# Distance to the site's neighbours, substitution energy, maximum gap near the Fermi level and change in volume per atom of point defects in crystals that contain aluminium

Here are calculated values for 10 point defects in crystals that contain aluminium, covering distance to the site's neighbours, substitution energy, maximum gap near the Fermi level and change in volume per atom, obtained with PBEsol using VASP.

```
crystal,crystal structure,defect,mean distance to neighbours (Å),substitution energy (eV),max. gap near the Fermi level (eV),change in volume (%)
AlGa2N3,I-4m2,"Si-doped, cell of 30 atoms",1.784,1.9,2.4,0.03
Y2Sc2AlN5,R3m,"Ca-doped, cell of 30 atoms",2.420,2.4,0.2,-0.08
Al4C3,R-3m,"Ge-doped, cell of 28 atoms",1.997,2.1,1.2,0.04
AlAgO2,P6_3/mmc,"F-doped, cell of 32 atoms",2.090,0.8,1.1,1.93
GaAlP2,P3m1,"Si-doped, cell of 36 atoms",2.393,2.4,1.2,0.60
Al2SbP,R3m,"Si-doped, cell of 28 atoms",2.409,0.6,0.2,-2.17
Al2Ga3InN6,P-4m2,"Zn-doped, cell of 48 atoms",2.023,0.7,1.5,-1.15
AlSb,zinc blende,"In-doped, cell of 32 atoms",2.796,0.1,1.1,1.00
Sc5AlN6,C2/m,"In-doped, cell of 24 atoms",2.277,4.8,0.5,1.10
Sc2AlInN4,P2/m,"Sn-doped, cell of 32 atoms",2.229,3.5,1.5,2.03
```

For Ca-doped Y2Sc2AlN5 and Si-doped GaAlP2 the distance to the site's neighbours is practically the same (2.420 Å and 2.393 Å), whereas the maximum gap near the Fermi level comes out at 0.2 eV and 1.2 eV respectively. As a rough rule in this table, the maximum gap near the Fermi level is smaller for crystals whose distance to the site's neighbours is larger, although not every pair follows it. One pair that goes against the trend is Si-doped GaAlP2 and F-doped AlAgO2. The distance to the site's neighbours is 2.393 Å for Si-doped GaAlP2 and 2.090 Å for F-doped AlAgO2, while the maximum gap near the Fermi level is 1.2 eV and 1.1 eV, so the maximum gap near the Fermi level of Si-doped GaAlP2 is larger despite its larger distance to the site's neighbours. The defects are neutral, and their energies refer to atoms exchanged with the pure elements.